We calculated the Sommerfeld coefficient and maximum instantaneous d-shell moment of 7 crystals that contain ruthenium with PBEsol+DMFT, using w2dynamics. The values are collected below. All calculations start from structures relaxed with r2SCAN. DMFT describes the paramagnet at 600 K.

```
crystal   structure  Sommerfeld coefficient γ (mJ/(K²·mol of atoms))  max. instantaneous moment of a d shell (μB)
VRu       CsCl type                                            5.061                                        1.890
Ru4W           I4/m                                            2.893                                        1.567
TaRu           Cmmm                                            2.219                                        1.500
TaRuGe        P-6m2                                            1.179                                        1.478
InRuPb         Imma                                            1.869                                        1.467
RuSe4          C2/m                                            0.607                                        1.373
ZrHfRuN3       P3m1                                            0.825                                        1.293
```

There is a general tendency for the Sommerfeld coefficient to be larger in crystals where the maximum instantaneous d-shell moment is larger. TaRuGe goes against this tendency. Its maximum instantaneous d-shell moment is larger than that of InRuPb (1.478 μB against 1.467 μB), yet its Sommerfeld coefficient is smaller (1.179 mJ/(K²·mol of atoms) against 1.869 mJ/(K²·mol of atoms)).